## Crystals that contain germanium: band gap, shear modulus and elastic constant C12

Unnamed-code calculations with rVV10 gave the band gap, shear modulus and elastic constant C12 of the 9 crystals that contain germanium in the table.

| crystal | structure | band gap (eV) | shear modulus (GPa) | C12 (GPa) |
|---|---|---|---|---|
| Ge3I5Br | P3m1 | 1.6 | 9.61 | 14.11 |
| GeBi3SbTe7 | P3m1 | 0.3 | 21.94 | 18.06 |
| GeSb2S4 | R3m | 0.2 | 23.14 | 31.15 |
| HgGe2Br6 | P-3m1 | 1.7 | 8.52 | 17.93 |
| GeTe | R3m | 0.6 | 21.29 | 19.42 |
| GeSnSb4Te8 | R-3m | 0.2 | 22.33 | 18.51 |
| GeS | R3m | 0.6 | 24.32 | 31.93 |
| CdGe2Br6 | P-3m1 | 2.1 | 9.72 | 16.99 |
| CuGeO2 | P4/nmm | 0.0 | 17.99 | 84.67 |

CdGe2Br6 has the largest band gap in the table (2.1 eV), and CuGeO2 has the smallest band gap (0.0 eV). In this table, a higher elastic constant C12 usually comes with a smaller band gap. An exception: GeS has a higher elastic constant C12 than GeSnSb4Te8 (31.93 GPa against 18.51 GPa), yet its band gap is larger (0.6 eV against 0.2 eV). Averaged over the 3 crystals that contain bromine, the band gap is 1.8 eV, against 0.3 eV for the rest. Close in elastic constant C12 (18.06 GPa, 17.93 GPa), GeBi3SbTe7 and HgGe2Br6 are clearly apart in band gap (0.3 eV, 1.7 eV).